We report the surface energy and mean nearest-neighbour distance of 9 films with (010) faces. The values were obtained from SevenNet-l3i5 calculations in SevenNet 0.13.0.

| crystal | crystal structure | film | surface energy (J/m²) | mean nearest-neighbour distance (Å) |
|---|---|---|---|---|
| GeSnO4(010) | Cmmm | 6.6 Å | 0.804 | 1.9480 |
| HfTiSi2(010) | P2_1/m | 7.3 Å | 1.888 | 2.5197 |
| HfTaSi(010) | Ima2 | 6.3 Å | 2.388 | 2.5688 |
| WMo2(010) | Fmmm | 4.4 Å | 2.570 | 2.6591 |
| W2Si3Ge(010) | Amm2 | 6.9 Å | 1.626 | 2.5448 |
| Ba2CuO3(010) | Immm | 4.1 Å | 0.498 | 2.1212 |
| YNbO4(010) | C2/c | 10.9 Å | 0.979 | 1.9568 |
| SiO2(010) | Pna2_1 | 14.3 Å | 1.882 | 1.6069 |
| NiPdSiGe(010) | Pmn2_1 | 11.5 Å | 0.991 | 2.3796 |

A larger mean nearest-neighbour distance generally goes with a higher surface energy, although not in every case. The tendency does not hold for Ba2CuO3(010) and SiO2(010). Although Ba2CuO3(010) has a larger mean nearest-neighbour distance, 2.1212 Å compared with 1.6069 Å, its surface energy of 0.498 J/m² is lower than the 1.882 J/m² of SiO2(010). WMo2(010) shows the highest surface energy, 2.570 J/m². At the other end, Ba2CuO3(010) has the lowest surface energy, 0.498 J/m².